**Crystals that contain hydrogen: effective hole mass, band gap and effective electron mass**

Here are 11 crystals that contain hydrogen with their effective hole mass, band gap and effective electron mass. The values were calculated with r2SCAN, using the unnamed plane-wave code.

| crystal | structure | hole mass (mₑ) | band gap (eV) | electron mass (mₑ) |
|---|---|---|---|---|
| NaH | rock salt | 1.531 | 4.401 | 0.48 |
| RbHO | Cmcm | 2.028 | 3.810 | 0.45 |
| RbH | rock salt | 0.992 | 3.323 | 0.49 |
| KNaH2Se2 | Pm | 0.814 | 3.024 | 0.33 |
| LiV2HO6 | R3 | 2.894 | 2.434 | 2.26 |
| KCaLuH6 | P-6m2 | 0.809 | 2.332 | 0.70 |
| KLuMgH6 | P3m1 | 0.399 | 1.868 | 0.50 |
| GeP2H5CI3 | Amm2 | 0.838 | 1.134 | 0.41 |
| RbGaSbH | P3m1 | 0.135 | 1.044 | 0.08 |
| Ag2HCl | R-3m | 0.168 | 0.707 | 0.16 |
| MgHgH3F | Amm2 | 0.723 | 0.605 | 0.34 |

The band gap and the effective hole mass mostly move together in this table, with a larger band gap usually meaning a larger effective hole mass. The tendency does not hold for NaH and LiV2HO6. Although NaH has a larger band gap (4.401 eV against 2.434 eV), its effective hole mass (1.531 mₑ) is smaller than that of LiV2HO6 (2.894 mₑ). Of the crystals in the table, NaH has the largest band gap (4.401 eV) and MgHgH3F the smallest band gap (0.605 eV).